The data set covers 8 single layers. For each crystal it gives effective electron mass and minimum direct gap, calculated with r2SCAN using GPAW.

| crystal | electron mass (mₑ) | minimum direct gap (eV) |
|---|---|---|
| ZnSnTe2 | 0.3 | 1.478 |
| HfSn2Se3S3 | 0.4 | 1.267 |
| HgSnSe2 | 0.4 | 1.808 |
| MgCl2 | 0.4 | 7.051 |
| CdH2O2 | 0.5 | 2.898 |
| ScGeBiS4 | 0.5 | 1.581 |
| ZrPtSe3S | 0.5 | 1.018 |
| Sb2AsPO8 | 1.1 | 4.240 |

The minimum direct gap ranges from 1.018 eV for ZrPtSe3S to 7.051 eV for MgCl2. Knowing the minimum direct gap of a crystal here says little about its effective electron mass. The mean minimum direct gap is 1.289 eV for the 3 crystals that contain sulfur. For the remaining crystals it is 3.495 eV.